Listed: band gap and volume per atom of 16 crystals that contain germanium, computed with r2SCAN+D3(BJ) in VASP.

```
crystal               band gap (eV)  volume per atom (Å³)
SiGeBi2Te6 (P31m)               0.8                33.872
GeC (WC type)                   0.0                10.953
Ga2Ge4O11 (P-1)                 2.5                14.161
Ge11C (P3m1)                    0.0                20.953
SiGe2C (P-6m2)                  0.0                21.905
Ge3Sn (R3m)                     0.0                25.558
Mg4SiGe (P4/mmm)                0.3                20.896
LiGeBS4 (I-4)                   3.0                18.702
MgGeAs2 (I-42d)                 1.3                24.257
Ge2Sn2TeSe4S3 (P3m1)            0.0                23.862
ZnAl2GeO6 (P-6m2)               0.0                10.252
SiGeS4 (I4_1/a)                 1.5                21.420
Ge4TeSe4S3 (P3m1)               0.0                22.236
GeSe2 (C2/c)                    1.3                29.098
Mg4SiGe (R-3m)                  0.4                20.890
CsLaGe2O6 (P4/mmm)              0.2                11.858
```

At 33.872 Å³, the volume per atom of SiGeBi2Te6 is the largest in the table. The smallest is that of ZnAl2GeO6, at 10.252 Å³. No consistent trend links the band gap to the volume per atom across these crystals. The mean volume per atom is 12.090 Å³ for the 3 crystals that contain oxygen and 22.662 Å³ for all others.